Here we turn to 7 crystals of four elements. Their volume per atom, formation energy and net spin moment per atom outside the frozen 4f shells, as calculated with PBE in VASP 6.6.1, are listed in the table that follows. The column for the mean atomic mass requires no calculation, as it is given by the formula of each crystal.

```json
[
  {"crystal": "Dy3Ni2As2P2", "structure": "C2/c", "volume per atom (Å³)": 19.43, "formation energy (eV/atom)": -1.08, "mean atomic mass (u)": 90.7, "net moment per atom, without frozen 4f (μB)": 0.000},
  {"crystal": "Sm2V2Ni3Ge3", "structure": "Ibam", "volume per atom (Å³)": 17.21, "formation energy (eV/atom)": -0.30, "mean atomic mass (u)": 79.7, "net moment per atom, without frozen 4f (μB)": 0.000},
  {"crystal": "CaSmCo3As2", "structure": "Pmma", "volume per atom (Å³)": 17.49, "formation energy (eV/atom)": -0.53, "mean atomic mass (u)": 73.9, "net moment per atom, without frozen 4f (μB)": 0.106},
  {"crystal": "Sm2Ga3Fe14C2", "structure": "C2/m", "volume per atom (Å³)": 12.96, "formation energy (eV/atom)": -0.12, "mean atomic mass (u)": 62.7, "net moment per atom, without frozen 4f (μB)": 1.233},
  {"crystal": "TbCo8As2P3", "structure": "Pmmn", "volume per atom (Å³)": 12.73, "formation energy (eV/atom)": -0.57, "mean atomic mass (u)": 62.4, "net moment per atom, without frozen 4f (μB)": 0.000},
  {"crystal": "SmTiVFe10", "structure": "Imm2", "volume per atom (Å³)": 13.25, "formation energy (eV/atom)": -0.07, "mean atomic mass (u)": 62.1, "net moment per atom, without frozen 4f (μB)": 1.278},
  {"crystal": "Tb3VB5C2", "structure": "Cmcm", "volume per atom (Å³)": 11.43, "formation energy (eV/atom)": -0.37, "mean atomic mass (u)": 55.1, "net moment per atom, without frozen 4f (μB)": 0.005}
]
```

In most cases, a crystal with a higher formation energy also has a larger net spin moment per atom outside the frozen 4f shells, though this should be read as a tendency rather than a strict rule. The tendency does not hold for Sm2V2Ni3Ge3 and CaSmCo3As2. With a higher formation energy (-0.30 eV/atom against -0.53 eV/atom), Sm2V2Ni3Ge3 still has a smaller net spin moment per atom outside the frozen 4f shells (0.000 μB against 0.106 μB). If we separate out the 4 crystals that contain samarium, their mean net spin moment per atom outside the frozen 4f shells comes to 0.654 μB, compared with 0.002 μB for the others.